Calculated lattice parameter b, mean nearest-neighbour distance and lattice parameter c of crystals of space group F222

Here I collect 8 crystals of space group F222 together with their lattice parameter b, mean nearest-neighbour distance and lattice parameter c. All values come from my own HSE06 calculations in the unnamed code.

\begin{tabular}{lrrr}
\hline
crystal & b (Å) & mean nearest-neighbour distance (Å) & c (Å) \\
\hline
ZrTiSi2Ge2 & 8.620 & 2.631 & 8.8308 \\
TiWSi2Ge2 & 8.506 & 2.517 & 8.6041 \\
TiNbSi2Ge2 & 8.489 & 2.569 & 8.6588 \\
TiWSi4 & 8.298 & 2.490 & 8.4769 \\
TiNbSi4 & 8.295 & 2.532 & 8.5716 \\
TiTaSi4 & 8.293 & 2.530 & 8.5680 \\
TiVSi2Ge2 & 8.284 & 2.523 & 8.4973 \\
TiMoSi4 & 8.257 & 2.492 & 8.4775 \\
\hline
\end{tabular}

At one end of the range in lattice parameter b stands ZrTiSi2Ge2 with 8.620 Å, at the other TiMoSi4 with 8.257 Å. If I compare two crystals from the table, the one with the larger lattice parameter c more often than not has the larger lattice parameter b.

I would point to TiTaSi4 and TiWSi4 as a case that goes against this. Although TiTaSi4 has the larger lattice parameter c (8.5680 Å, compared with 8.4769 Å), its lattice parameter b (8.293 Å) is smaller than that of TiWSi4 (8.298 Å). Among the 4 crystals that contain germanium, the lattice parameter b averages 8.475 Å. Among the others it averages 8.286 Å.